Calculated density of states near the Fermi level and Fermi velocity of crystals with the bcc structure

We calculated the density of states near the Fermi level and Fermi velocity of 15 crystals with the bcc structure with PBEsol, using FLEUR MaX-R8.1. The results are given in the table. Structural relaxation had been done with PBE before these calculations.

```
crystal  DOS within 0.2 eV of the Fermi level (states/eV per atom)  mean Fermi velocity (×10⁵ m/s)
Mn                                                            2.05                            2.59
La                                                            2.97                            2.82
Ti                                                            2.31                            2.95
Ca                                                            1.58                            3.16
V                                                             1.79                            3.90
Fe                                                            0.97                            3.92
Pd                                                            1.34                            4.58
Nb                                                            1.54                            5.54
Ta                                                            1.36                            5.89
Pt                                                            1.00                            6.65
Mo                                                            0.63                            7.84
Li                                                            0.48                            8.39
Ag                                                            0.29                           13.56
Au                                                            0.30                           13.63
Sb                                                            0.63                           14.13
```

At 2.97 states/eV per atom, the density of states near the Fermi level of La is the highest in the set. The density of states near the Fermi level of Ag is the lowest, at 0.29 states/eV per atom. Where the Fermi velocity is higher, the density of states near the Fermi level is usually lower. The tendency does not hold for Ta and Fe. Although the Fermi velocity of Ta is higher (5.89 ×10⁵ m/s against 3.92 ×10⁵ m/s), its density of states near the Fermi level is higher (1.36 states/eV per atom against 0.97 states/eV per atom).